# Computed refractive index at 193 nm and refractive index at 589 nm of selected crystals of three elements

The refractive index at 193 nm and refractive index at 589 nm of 9 crystals of three elements were obtained from SCAN calculations performed with VASP 6.6.1 and are collected in the table. Prior to these calculations, the structures were relaxed with r2SCAN.

| crystal | refractive index at 193 nm | refractive index at 589 nm |
|---|---|---|
| SrSiO3 (cubic perovskite) | 2.2 | 1.93 |
| SrGeO3 (cubic perovskite) | 2.3 | 2.12 |
| ReW3O12 (I4mm) | 1.2 | 2.35 |
| GaInS2 (I4/mcm) | 1.9 | 2.58 |
| Mn4Al5Co (P4/mmm) | 2.1 | 2.66 |
| CrW3O12 (I4mm) | 1.1 | 2.75 |
| W3MoO12 (I4mm) | 1.4 | 2.89 |
| CdSnSe (Cmme) | 0.6 | 4.31 |
| HgSnSe (Cmme) | 0.9 | 4.45 |

The refractive index at 589 nm and the refractive index at 193 nm are found to change in opposite directions in most cases. A departure from this tendency is seen for Mn4Al5Co and ReW3O12. Although the refractive index at 589 nm of Mn4Al5Co (2.66) is higher than that of ReW3O12 (2.35), its refractive index at 193 nm is higher, at 2.1 against 1.2.